## Volume per atom and density calculated for crystals of space group I4/mmm

The following table gives the volume per atom and density of 15 crystals of space group I4/mmm, as calculated in the unnamed plane-wave code with PBE. The mean atomic mass in the table is not a result of the calculations. It follows directly from the formula.

```
crystal   volume per atom (Å³)  mean atomic mass (u)  density (g/cm³)
Pt2C                      12.6                 134.1             17.7
ZrTa3                     19.5                 158.5             13.5
AgPb2                     26.9                 174.1             10.7
Mo2Sn                     17.3                 103.5              9.9
Bi2As                     27.8                 164.3              9.8
Al3Os                     14.5                  67.8              7.8
In2BiN2                   23.3                  93.3              6.6
Sc2HfN2                   15.1                  59.3              6.5
NaTaO2                    16.4                  59.0              6.0
InP                       21.8                  72.9              5.5
SiGe3                     18.5                  61.5              5.5
Al3SiSe4                  20.4                  53.1              4.3
Cs2Cu                     61.1                 109.8              3.0
Si5N                      15.2                  25.7              2.8
H                         15.9                   1.0              0.1
```

In most cases, a higher mean atomic mass goes together with a higher density. One exception: Cs2Cu has a higher mean atomic mass than Sc2HfN2 (109.8 u against 59.3 u), while the density of Cs2Cu is lower (3.0 g/cm³ against 6.5 g/cm³). Although the atoms of Cs2Cu are heavier than those of Sc2HfN2, Cs2Cu is the less dense crystal. Density is the mean atomic mass over the volume per atom, and the volume per atom of Cs2Cu (61.1 Å³) is enough above that of Sc2HfN2 (15.1 Å³) to account for the difference. The density ranges from 0.1 g/cm³ for H to 17.7 g/cm³ for Pt2C.

The densities here are likely slightly too low, since PBE usually gives volumes a little larger than measured.